For each of 14 point defects in crystals that contain silicon, the table gives maximum atomic spin moment and maximum gap near the Fermi level. These are r2SCAN results obtained with VASP 6.6.1. Structures: relaxed with PBEsol prior to these calculations.

| crystal | crystal structure | defect | max. spin moment of an atom (μB) | max. gap near the Fermi level (eV) |
|---|---|---|---|---|
| Si3SnO8 | C2 | Si vacancy (site 2 of 2), cell of 23 atoms | 0.8 | 2.1 |
| SiGe5N8 | Pm | Ge vacancy (site 4 of 5), cell of 27 atoms | 0.7 | 1.5 |
| SnSiO4 | Cmmm | Si vacancy, +2% biaxial strain in the (001) plane, cell of 23 atoms | 0.6 | 2.1 |
| CaTiSiO5 | C2/c | Ca vacancy, cell of 31 atoms | 0.5 | 2.8 |
| K2SiF6 | Fm-3m | H interstitial, cell of 37 atoms | 0.4 | 4.7 |
| Si4SnC5 | Cm | Si vacancy (site 3 of 4), cell of 29 atoms | 0.4 | 0.2 |
| HfSiO4 | P-6m2 | P-doped, cell of 36 atoms | 0.4 | 2.3 |
| SiO2 | P3_221 | B-doped, cell of 27 atoms | 0.2 | 6.1 |
| SiGe2Sn3N8 | Pm | In-doped, cell of 28 atoms | 0.2 | 1.2 |
| Si3GeO8 | P-4 | B-doped, cell of 24 atoms | 0.2 | 5.3 |
| Si5GeN8 | I-4 | N vacancy (next to 1 Ge and 2 Si), cell of 27 atoms | 0.2 | 1.3 |
| Si3Ge3N8 | P-6 | In-doped, cell of 28 atoms | 0.2 | 3.1 |
| Si4PbC5 | I-4 | C vacancy (4-fold site), cell of 29 atoms | 0.1 | 1.2 |
| Zr3Si3N8 | R3 | N vacancy (next to 3 Si), cell of 27 atoms | 0.1 | 1.3 |

Maximum gap near the Fermi level: maximum 6.1 eV (B-doped SiO2), minimum 0.2 eV (the Si vacancy in Si4SnC5). No clear connection between maximum gap near the Fermi level and maximum atomic spin moment is apparent here. The mean maximum gap near the Fermi level is 3.4 eV among the 6 crystals that contain oxygen and 1.8 eV among the others.